Minimum direct gap and electron affinity of films that contain oxygen

For each of 12 films that contain oxygen, the minimum direct gap and electron affinity were calculated with HISS+SOC, using the unnamed plane-wave code, and are entered in the table. Geometries: taken from a prior relaxation with HSE06.

```
crystal        crystal structure    film  minimum direct gap (eV)  electron affinity (eV)
InBiO3(11-20)                R3c  11.7 Å                    3.984                     3.3
ScZrTaO6(100)             P4_2nm   9.6 Å                    6.029                     3.5
CaSnO3(10-11)                R-3   9.1 Å                    4.671                     2.0
BiVO4(100)              I4_1/amd   7.3 Å                    4.662                     4.0
Bi2SeO6(110)                Ccce   5.3 Å                    4.590                     3.1
TaGaO4(010)                 P2/c  11.2 Å                    5.740                     3.7
Ca2PtO4(100)                Pbam   5.7 Å                    2.089                     3.5
CdSnO3(11-20)                R3c   8.3 Å                    3.082                     5.0
Ba3Lu2O6(101)             I4/mmm  12.6 Å                    4.443                     1.0
Ba4P2O(110)                 Cmce   9.7 Å                    1.559                     1.3
HfO2(101)               P4_2/nmc  14.6 Å                    6.859                     1.7
NbGaO4(010)                 P2/c  16.7 Å                    5.345                     3.9
```

In this table the electron affinity and the minimum direct gap show no clear relation. CdSnO3(11-20) has the largest electron affinity, at 5.0 eV. Ba3Lu2O6(101) has the smallest, at 1.0 eV.